### Computed band gap and mean nearest-neighbour distance of films that contain oxygen

Calculations with PBE in CP2K supplied the band gap and mean nearest-neighbour distance of the 14 films that contain oxygen shown in the table.

| crystal | crystal structure | film | band gap (eV) | mean nearest-neighbour distance (Å) |
|---|---|---|---|---|
| SiO2(110) | rutile | 6.0 Å | 3.959 | 1.710 |
| TiO2(110) | I4_1/amd | 6.7 Å | 2.150 | 1.856 |
| CaMoO4(001) | I4_1/a | 11.6 Å | 3.169 | 1.898 |
| YTaO4(010) | P2_1/c | 4.9 Å | 4.343 | 1.927 |
| RhO2(001) | rutile | 9.3 Å | 0.000 | 1.928 |
| ZnO(10-10) | wurtzite | 8.5 Å | 1.046 | 1.930 |
| TiIr2WO8(010) | Immm | 9.7 Å | 0.000 | 1.932 |
| Sr2ZnWO6(010) | P2_1/c | 5.6 Å | 3.102 | 1.946 |
| WMoO4(010) | Cmmm | 10.5 Å | 0.000 | 1.955 |
| SnO2(110) | I-42d | 8.3 Å | 1.370 | 1.970 |
| NbRuO2(110) | – | 8 Å, Ru at the surface | 0.000 | 2.025 |
| HfO2(110) | P4_2/mnm | 3.5 Å | 0.000 | 2.034 |
| NbSbO2(110) | – | 8 Å, Sb at the surface | 0.000 | 2.051 |
| Mn2CdO3(001) | – | 7 Å, Mn at the surface | 0.000 | 2.265 |

Where the band gap is larger, the mean nearest-neighbour distance is usually smaller. SnO2(110) has a larger band gap than RhO2(001) (1.370 eV against 0.000 eV), yet its mean nearest-neighbour distance is larger, at 1.970 Å against 1.928 Å. Among the crystals listed, Mn2CdO3(001) has the largest mean nearest-neighbour distance, at 2.265 Å, and SiO2(110) the smallest mean nearest-neighbour distance, at 1.710 Å.